For 9 crystals of space group P4/mmm, the volume per atom, minimum optical phonon frequency, density and density of states near the Fermi level were calculated with the unnamed code at the PBE level. The results are given in the table.

| crystal | volume per atom (Å³) | min. optical phonon at Γ (cm⁻¹) | density (g/cm³) | DOS within 0.2 eV of the Fermi level (states/eV per atom) |
|---|---|---|---|---|
| InPt5As | 16.834 | 63.3 | 16.42 | 0.183 |
| NiPt | 13.418 | 171.2 | 15.70 | 1.439 |
| TaAlCo2 | 12.903 | 139.2 | 10.48 | 0.740 |
| Cu2AgSn | 16.259 | 41.6 | 9.03 | 0.306 |
| Ba2HfNbO6 | 14.447 | 81.3 | 7.38 | 0.252 |
| GaAgTeSe | 23.302 | −72.8 | 6.84 | 0.444 |
| MgZn3Bi2S | 26.736 | −141.9 | 5.95 | 0.401 |
| Al2CoCu | 12.494 | 147.6 | 5.86 | 0.362 |
| NiSnPF | 17.427 | −103.0 | 5.42 | 1.077 |

The volume per atom and the minimum optical phonon frequency are found to change in opposite directions in most cases. A departure from this tendency is seen for InPt5As and Cu2AgSn. Although the volume per atom of InPt5As (16.834 Å³) is larger than that of Cu2AgSn (16.259 Å³), its minimum optical phonon frequency is higher, at 63.3 cm⁻¹ against 41.6 cm⁻¹.

Any negative frequency in the table is to be read as an imaginary frequency. It is taken to show that the structure, in this form, is not stable.